## Crystals of space group C2/m: volume per atom and density

The following 12 crystals of space group C2/m are listed with their volume per atom and density, as calculated in VASP 6.6.1 with rev-vdW-DF2. The mean atomic mass is not a calculated result. It follows from the formula.

| crystal | volume per atom (Å³) | density (g/cm³) | mean atomic mass (u) |
|---|---|---|---|
| Si3GeO8 | 8.377 | 4.71 | 23.74 |
| GeSnO3 | 13.764 | 5.78 | 47.87 |
| HfMo2O8 | 14.843 | 5.07 | 45.31 |
| Ba2Cu2O3 | 21.022 | 5.08 | 64.25 |
| TiPt3Se8 | 21.262 | 8.23 | 105.41 |
| HfTiSe3S | 22.574 | 6.07 | 82.56 |
| GaInS2 | 24.185 | 4.27 | 62.17 |
| ZrTi2Sn2Se10 | 24.433 | 5.50 | 80.94 |
| In3Se4 | 25.602 | 6.12 | 94.33 |
| Hg3Bi2S2Cl8 | 26.842 | 5.64 | 91.16 |
| Sc4Te3Se3 | 27.091 | 4.90 | 79.95 |
| AlInBr4 | 29.568 | 4.32 | 76.90 |

Density and mean atomic mass tend to rise together: where density is higher, mean atomic mass is mostly higher. One exception: GeSnO3, with density 5.78 g/cm³, has a mean atomic mass of 47.87 u, while Sc4Te3Se3, with density 4.90 g/cm³, has 79.95 u. So GeSnO3 has the higher density but its mean atomic mass is lower. Larger volume per atom makes Sc4Te3Se3 less dense than GeSnO3: 27.091 Å³ against 13.764 Å³. This outweighs the heavier atoms of Sc4Te3Se3, since density is mean atomic mass over volume per atom. Compared with AlInBr4, HfMo2O8 too has the higher density (5.07 g/cm³ against 4.32 g/cm³) but a mean atomic mass that is lower (45.31 u against 76.90 u). AlInBr4 is less dense than HfMo2O8 although its atoms are heavier. Its volume per atom is 29.568 Å³, against 14.843 Å³ for HfMo2O8. Since density is mean atomic mass divided by volume per atom, this accounts for the difference.